Table of mean nearest-neighbour distance and lattice parameter c, calculated with SevenNet-0+D3(BJ) in SevenNet, covering 6 crystals with the rutile structure.

```
crystal  mean nearest-neighbour distance (Å)   c (Å)
SiO2                                    1.77  2.6856
CaBr2                                   2.88  4.3305
TiO2                                    1.96  2.9613
GeO2                                    1.89  2.9022
SnO2                                    2.08  3.2331
ZrO2                                    2.12  3.2774
```

Listing by lattice parameter c or by mean nearest-neighbour distance gives the same sequence throughout the table. Moving one element down its group gives SiO2 2.6856 Å, GeO2 2.9022 Å, SnO2 3.2331 Å, a rise in the lattice parameter c at every step.